# Ionisation energy, electron affinity and band gap of single layers that contain sulfur

The table below lists the ionisation energy, electron affinity and band gap of 6 single layers that contain sulfur, all calculated with vdW-DF in SIESTA. All structures used here had first been relaxed with PBE+D3(BJ).

```
crystal	ionisation energy (eV)	electron affinity (eV)	band gap (eV)
ZrHfS4	6.39	5.24	1.2
Pd3P2S8	6.32	4.50	1.8
W2Se3S	5.53	3.79	1.7
MoSeS	5.81	4.20	1.6
LaBiS2O	5.18	4.23	1.0
WMoSe2S2	5.74	4.04	1.7
```

Of the crystals in the table, ZrHfS4 has the highest ionisation energy, at 6.39 eV, and LaBiS2O has the lowest ionisation energy, at 5.18 eV. Crystals with a higher ionisation energy mostly have a larger electron affinity as well. Not every pair fits. WMoSe2S2 has an ionisation energy of 5.74 eV and LaBiS2O one of 5.18 eV, so the ionisation energy of WMoSe2S2 is higher, but the electron affinity of WMoSe2S2 is smaller: 4.04 eV, compared with 4.23 eV for LaBiS2O.